For 11 crystals that contain aluminium I computed the densities with MACE-MPA-0+D3(BJ) in MACE, and the results are collected in the table below. The mean atomic mass column comes straight from the chemical formula rather than from the calculations.

| crystal | structure | density (g/cm³) | mean atomic mass (u) |
|---|---|---|---|
| YAlIn2N4 | I4/mmm | 6.83 | 50.2 |
| Al2InBN4 | Amm2 | 3.51 | 29.5 |
| AlGa4In3Se8 | P3m1 | 5.00 | 80.1 |
| AlIn3Sb2As2 | C2 | 5.31 | 95.6 |
| GaAlN2 | P-4m2 | 4.74 | 31.2 |
| Al7InN8 | P3m1 | 3.92 | 26.0 |
| ScAl2InN4 | P3m1 | 4.46 | 33.7 |
| AlCuS2 | P6_3/mmc | 3.57 | 38.7 |
| AlGa2Sb3 | Imm2 | 5.12 | 88.6 |
| AlBiO3 | cubic perovskite | 8.72 | 56.8 |
| AlIn3Sb4 | P3m1 | 5.37 | 107.3 |

The density is highest for AlBiO3, at 8.72 g/cm³, and lowest for Al2InBN4, at 3.51 g/cm³. As a rough rule in this table, the density is higher for crystals whose mean atomic mass is higher, although not every pair follows it. The trend breaks for AlIn3Sb2As2 relative to AlBiO3, where a higher mean atomic mass (95.6 u rather than 56.8 u) comes with a density that is lower, namely 5.31 g/cm³ rather than 8.72 g/cm³. Compared with AlBiO3, the crystal AlIn3Sb2As2 has heavier atoms, yet it is less dense. This comes down to volume: AlIn3Sb2As2 has 29.9 Å³ per atom and AlBiO3 has 10.8 Å³, and because density is mean atomic mass divided by volume per atom, the larger volume more than makes up for the heavier atoms.